# Change in volume per atom and distance to the site's neighbours in point defects in crystals that contain copper

I calculated the change in volume per atom and distance to the site's neighbours of 15 point defects in crystals that contain copper with PET-OMat-S, using UPET, and the table lists the results.

```
crystal      crystal structure                      defect  change in volume (%)  mean distance to neighbours (Å)
LiCuBr2                 Pmn2_1                      25% Cd                   6.7                             2.89
AlGaCu2Se4                 I-4  Pb-doped, cell of 32 atoms                   5.0                             2.88
CoNiCu2                     Cm                      25% Pt                   3.2                             2.57
CoCu2                 fluorite                      25% Ru                   3.2                             2.47
Mg2ZnCu3                  R-3m  In-doped, cell of 24 atoms                   2.8                             2.60
GaCuSe2                  I-42d  Ti-doped, cell of 32 atoms                   2.5                             2.53
Al4NiCu                   P3m1  Hg-doped, cell of 24 atoms                   2.2                             2.71
AlCoCu2                   P4mm  Au-doped, cell of 32 atoms                   1.9                             2.73
Fe2Co3Cu3                 P4mm                    16.7% Zn                   1.0                             2.55
ZrCu5                    F-43m  Sc-doped, cell of 24 atoms                   0.0                             2.89
GaCu2Bi                  P-6m2  Pb-doped, cell of 32 atoms                  -0.1                             2.76
Al2Cu                   I4/mcm                    3.12% Ni                  -0.7                             2.93
Al5Co2NiCu2               P4mm                      20% Si                  -1.2                             2.63
Cu2ZnSnSe4                 I-4                      20% Ir                  -1.7                             2.41
NiCu2SnSe4                 I-4  Al-doped, cell of 32 atoms                  -1.8                             2.44
```

In this table the change in volume per atom and the distance to the site's neighbours show no clear relation.